I ran PBE+D3(BJ) calculations in ABINIT on 11 crystals that contain nitrogen to get their volume per atom and minimum direct gap. The table gives the results.

| crystal | structure | volume per atom (Å³) | minimum direct gap (eV) |
|---|---|---|---|
| B4AsN3 | P-6m2 | 11.4 | 0.34 |
| GaBPN | P-6m2 | 14.9 | 0.90 |
| AlB2PN2 | P-6m2 | 12.9 | 0.18 |
| SiGeN2 | P3m1 | 13.2 | 1.46 |
| B2PN | P-6m2 | 12.1 | 0.52 |
| SiPbN2 | P3m1 | 15.1 | 1.23 |
| InAlN2 | P3m1 | 13.0 | 0.97 |
| Ga4PN3 | P-6m2 | 17.7 | 0.20 |
| AlB3PN3 | Pmm2 | 11.5 | 1.51 |
| B4PN3 | P-6m2 | 10.7 | 0.27 |
| Al4PN3 | P-6m2 | 17.2 | 1.46 |

There is no clear tendency linking the volume per atom to the minimum direct gap among these crystals. Ga4PN3 has the largest volume per atom in the table, 17.7 Å³, and B4PN3 the smallest, 10.7 Å³. The 6 crystals that contain boron have a mean volume per atom of 12.2 Å³, the others one of 15.2 Å³. The series B4PN3 10.7 Å³, Al4PN3 17.2 Å³, Ga4PN3 17.7 Å³ shows the volume per atom rising with each heavier element of the group.